Calculated lattice parameters a for crystals of space group I-4

Computed values of the lattice parameters a are given for 11 crystals of space group I-4. We used optPBE-vdW within VASP. The mean atomic mass column requires no calculation. The formula alone determines it.

```json
[
  {"crystal": "Zn2GaPN4", "mean atomic mass (u)": 35.94, "a (Å)": 4.53},
  {"crystal": "ZnCuAgSiSe4", "mean atomic mass (u)": 72.60, "a (Å)": 5.69},
  {"crystal": "MgCuAgSiSe4", "mean atomic mass (u)": 67.46, "a (Å)": 5.83},
  {"crystal": "Zn2SiSnAs4", "mean atomic mass (u)": 72.16, "a (Å)": 5.83},
  {"crystal": "CuAgHgSiSe4", "mean atomic mass (u)": 89.50, "a (Å)": 5.99},
  {"crystal": "ZnCu2GeTe4", "mean atomic mass (u)": 96.94, "a (Å)": 6.12},
  {"crystal": "Zn2SiSnSb4", "mean atomic mass (u)": 95.57, "a (Å)": 6.29},
  {"crystal": "ZnAu2GeTe4", "mean atomic mass (u)": 130.29, "a (Å)": 6.35},
  {"crystal": "ZnAgAuGeTe4", "mean atomic mass (u)": 119.16, "a (Å)": 6.40},
  {"crystal": "ZnAg2GeTe4", "mean atomic mass (u)": 108.02, "a (Å)": 6.44},
  {"crystal": "Zn2SiSnBi4", "mean atomic mass (u)": 139.18, "a (Å)": 6.50}
]
```

We observe a positive trend between the mean atomic mass and the lattice parameter a. Exceptions may occur. An exception appears for ZnAu2GeTe4 and ZnAg2GeTe4. Their mean atomic masses are 130.29 u and 108.02 u, so the mean atomic mass of ZnAu2GeTe4 is higher. Their lattice parameters a are 6.35 Å and 6.44 Å, so the lattice parameter a of ZnAu2GeTe4 is smaller.